**Calculated ionisation energy and minimum direct gap for films that contain tin**

8 films that contain tin were calculated with PBE in GPAW. The table gives their ionisation energy and minimum direct gap. Geometry relaxation was done separately, with r2SCAN.

```
crystal           crystal structure    film  ionisation energy (eV)  minimum direct gap (eV)
SnSe(001)                 rock salt   9.0 Å                     4.0                      0.3
KSn2AsBr2(11-20)              P-6m2   8.3 Å                     4.1                      0.7
SnPbTeSe(100)                P4/nmm   4.4 Å                     4.6                      1.2
GeSnSeS(11-20)                  R3m   6.0 Å                     4.8                      1.3
Zn2SnO4(010)                   Pbam   4.9 Å                     6.1                      1.7
Cs2SnBr6(111)                 Fm-3m  18.7 Å                     6.2                      1.6
Rb2SnBr6(111)                 Fm-3m  18.4 Å                     6.3                      1.5
SnO2(100)                      Pbcn   7.1 Å                     7.8                      1.4
```

The minimum direct gap is largest for Zn2SnO4(010) at 1.7 eV and smallest for SnSe(001) at 0.3 eV. Crystals with a higher ionisation energy mostly have a larger minimum direct gap as well. Compare SnO2(100) with Zn2SnO4(010): ionisation energy 7.8 eV and 6.1 eV, minimum direct gap 1.4 eV and 1.7 eV. Here the higher ionisation energy comes with the smaller minimum direct gap. The 3 crystals that contain selenium have a mean minimum direct gap of 0.9 eV, the others one of 1.4 eV.